## The density of states near the Fermi level and work function of films with (110) faces

The table below lists the density of states near the Fermi level and work function of 11 films with (110) faces, all calculated with PBE in GPAW 26.7.0 with local orbitals. The crystal structures had been relaxed beforehand with PBEsol.

| crystal | crystal structure | film | DOS within 0.2 eV of the Fermi level (states/eV per atom) | work function (eV) |
|---|---|---|---|---|
| FePt(110) | – | 8 Å, Fe at the surface | 1.1 | 4.957 |
| Co(110) | fcc | 8.6 Å | 1.1 | 3.532 |
| MnCo(110) | CsCl type | 6.0 Å | 1.1 | 4.675 |
| Si2C(110) | Imma | 11.3 Å | 0.2 | 4.562 |
| AlCuPtIr(110) | – | 8 Å, Pt at the surface | 0.6 | 5.148 |
| TiAlCuIr(110) | – | 8 Å, Ti at the surface | 0.6 | 4.199 |
| TiCo(110) | – | 12 Å, Ti at the surface | 1.0 | 4.127 |
| ScInCu2(110) | Heusler | 11.2 Å | 0.5 | 4.020 |
| AlCoCuIr(110) | – | 8 Å, Co at the surface | 1.0 | 4.838 |
| AlCu(110) | P4/mmm | 15.8 Å | 0.3 | 4.459 |
| Al2CuIr(110) | – | 8 Å, Al at the surface | 0.4 | 4.761 |

Within this set, the density of states near the Fermi level and the work function do not follow each other in any clear way. The 4 crystals that contain cobalt have a mean density of states near the Fermi level of 1.1 states/eV per atom, the others one of 0.5 states/eV per atom.